**The calculated mean nearest-neighbour distance, surface energy, ionisation energy and minimum direct gap of a set of films that contain strontium**

The table below lists the mean nearest-neighbour distance, surface energy, ionisation energy and minimum direct gap of 15 films that contain strontium, all calculated with PBEsol in Quantum ESPRESSO.

\begin{tabular}{lrrrrrr}
\hline
crystal & crystal structure & film & mean nearest-neighbour distance (Å) & surface energy (J/m²) & ionisation energy (eV) & minimum direct gap (eV) \\
\hline
Sr2Bi(100) & I4/mmm & 5.0 Å & 3.31 & 0.4 & 2.4 & 0.364 \\
SrTe(110) & rock salt & 4.7 Å & 3.14 & 0.5 & 4.6 & 2.307 \\
CsSrBr3(100) & Pnma & 16.8 Å & 3.07 & 0.2 & 6.6 & 4.119 \\
SrCd2As2(0001) & P-3m1 & 22.0 Å & 2.77 & 0.5 & 4.2 & 0.183 \\
Sr3As4(010) & Fdd2 & 4.4 Å & 2.75 & 0.6 & 3.4 & 1.111 \\
BaSr4O5(010) & Immm & 5.2 Å & 2.42 & 0.5 & 3.4 & 2.166 \\
SrF2(311) & fluorite & 10.4 Å & 2.36 & 0.9 & 6.9 & 5.482 \\
SrCaF4(11-20) & R-3m & 4.0 Å & 2.26 & 0.5 & 7.2 & 5.983 \\
SrZnNF(100) & P4/nmm & 3.7 Å & 2.19 & 0.7 & 3.1 & 0.965 \\
SrCa3O4(11-20) & R-3m & 3.4 Å & 2.16 & 1.1 & 3.7 & 2.272 \\
BaSrTiO4(100) & I4mm & 5.9 Å & 2.13 & 1.1 & 3.6 & 2.038 \\
SrHfO3(100) & I4/mcm & 5.7 Å & 2.08 & 1.2 & 5.4 & 3.862 \\
SrZnO2(001) & Pnma & 5.6 Å & 2.00 & 0.9 & 5.5 & 2.295 \\
SrWO4(001) & I4\_1/a & 5.9 Å & 1.91 & 0.4 & 7.1 & 4.469 \\
SrSO3(010) & P2\_1/m & 5.3 Å & 1.72 & 0.5 & 5.9 & 4.537 \\
\hline
\end{tabular}

No crystal in the table has a minimum direct gap above that of SrCaF4(11-20), which comes to 5.983 eV, and none falls below that of SrCd2As2(0001), at 0.183 eV. Where the minimum direct gap is larger, the ionisation energy is usually higher as well. One pair that breaks the pattern is BaSr4O5(010) and SrCd2As2(0001). Although BaSr4O5(010) has a larger minimum direct gap (2.166 eV, compared with 0.183 eV for SrCd2As2(0001)), its ionisation energy is lower (3.4 eV, compared with 4.2 eV). Among the 3 crystals that contain fluorine, the mean minimum direct gap comes to 4.143 eV, whereas the other crystals average 2.477 eV.